Crystals with the Heusler structure: density of states near the Fermi level, net spin moment per atom and Fermi velocity

We consider here 15 crystals with the Heusler structure, whose density of states near the Fermi level, net spin moment per atom and Fermi velocity were computed with PBEsol in the unnamed plane-wave code and are listed in the table that follows. The mean atomic mass is not a result of the calculations but follows directly from the chemical formula.

| crystal | DOS within 0.2 eV of the Fermi level (states/eV per atom) | mean atomic mass (u) | net moment per atom (μB) | mean Fermi velocity (×10⁵ m/s) |
|---|---|---|---|---|
| TiAl2Ni | 1.1 | 40.13 | 0.000 | 2.024 |
| AlFe2Mo | 0.9 | 58.66 | 0.197 | 1.897 |
| Ti2VPt | 0.9 | 85.44 | 0.211 | 2.668 |
| CrAlFe2 | 1.0 | 47.67 | 0.232 | 1.254 |
| TaRuGe2 | 1.1 | 106.82 | 0.322 | 2.799 |
| Li2TmIn | 2.5 | 74.41 | 0.375 | 0.913 |
| TaAlCo2 | 0.4 | 81.45 | 0.490 | 2.928 |
| MnAlRu2 | 0.3 | 71.02 | 0.528 | 3.224 |
| MnRu2Ge | 0.6 | 82.43 | 0.760 | 3.012 |
| MnNi2Ge | 0.7 | 61.24 | 0.952 | 3.986 |
| MnPd2As | 0.4 | 85.67 | 1.051 | 5.539 |
| LuMnRh2 | 0.5 | 108.93 | 1.095 | 3.046 |
| ZnFeCo2 | 0.7 | 59.77 | 1.188 | 2.538 |
| NdSmMg2 | 4.1 | 85.80 | 2.564 | 0.766 |
| Li2NdSm | 4.3 | 77.12 | 2.870 | 0.740 |

At 5.539 ×10⁵ m/s, the Fermi velocity of MnPd2As is the highest in the table, whereas that of Li2NdSm, at 0.740 ×10⁵ m/s, is the lowest. There is a general tendency for the Fermi velocity to be lower in those crystals whose density of states near the Fermi level is higher. Compare MnNi2Ge with TaAlCo2: the density of states near the Fermi level is higher for MnNi2Ge (0.7 states/eV per atom, against 0.4 states/eV per atom), whereas the Fermi velocity is higher (3.986 ×10⁵ m/s, against 2.928 ×10⁵ m/s). A mean Fermi velocity of 3.761 ×10⁵ m/s is found for the 5 crystals that contain manganese, and one of 1.853 ×10⁵ m/s for the remaining crystals.